The following table holds results for 7 crystals that contain nitrogen, namely their Young's modulus, density and elastic constant C13. These were computed with r2SCAN in the unnamed plane-wave code.

| crystal | Young's modulus (GPa) | density (g/cm³) | C13 (GPa) |
|---|---|---|---|
| ThBrN (P4/nmm) | 68 | 8.0 | 24.8 |
| Y2ScInN4 (R-3m) | 277 | 6.1 | 90.4 |
| Y3InN4 (I4/mmm) | 277 | 6.4 | 103.7 |
| ZrWN (P3m1) | 313 | 11.5 | 182.2 |
| Sc3AlN4 (P4/mmm) | 407 | 4.2 | 127.0 |
| Zr2HfTiN4 (P4/mmm) | 420 | 8.5 | 113.6 |
| Ta2MoN3 (P-6m2) | 518 | 13.1 | 211.7 |

In this table, a higher elastic constant C13 mostly goes along with a higher Young's modulus. One exception is ZrWN compared with Zr2HfTiN4: its elastic constant C13 is higher, 182.2 GPa against 113.6 GPa, but its Young's modulus of 313 GPa is lower than the 420 GPa of Zr2HfTiN4. Looking at the Young's modulus column, Ta2MoN3 comes out on top with 518 GPa and ThBrN at the bottom with 68 GPa.